The lattice parameter c and Debye temperature of crystals of space group Pmn2_1, as calculated

The table lists lattice parameter c and Debye temperature for 15 crystals of space group Pmn2_1. I calculated every value with PBE, running the unnamed code.

| crystal | c (Å) | elastic Debye temperature (K) |
|---|---|---|
| GaAlSb2 | 6.207 | 265.01 |
| OsSbP | 6.339 | 405.53 |
| OsBiP | 6.465 | 318.56 |
| MgAg2SiS4 | 6.573 | 258.51 |
| AlHO2 | 4.772 | 1040.88 |
| GaAlAs2 | 5.734 | 351.04 |
| LuHO2 | 5.420 | 421.90 |
| MgCu2SiS4 | 6.214 | 367.49 |
| MgAu2SiS4 | 6.446 | 139.75 |
| LiAgH2 | 5.042 | 332.97 |
| YHO2 | 5.497 | 521.76 |
| LiAgCl2 | 6.584 | 157.83 |
| NiRu5 | 4.651 | 500.88 |
| GaAlP2 | 5.506 | 472.61 |
| InHO2 | 5.373 | 483.30 |

Looking at Debye temperature, AlHO2 comes out highest at 1040.88 K and MgAu2SiS4 lowest at 139.75 K. There is a tendency for a larger lattice parameter c to come with a lower Debye temperature. Compare GaAlP2 with LiAgH2. The lattice parameter c of GaAlP2 is larger (5.506 Å against 5.042 Å), and still its Debye temperature of 472.61 K is higher than that of LiAgH2, which is 332.97 K. A mean Debye temperature of 616.96 K holds for the 4 crystals that contain oxygen, compared with 324.56 K for the others. With one element moving down its group, as in GaAlP2 472.61 K, GaAlAs2 351.04 K, GaAlSb2 265.01 K, the Debye temperature falls throughout.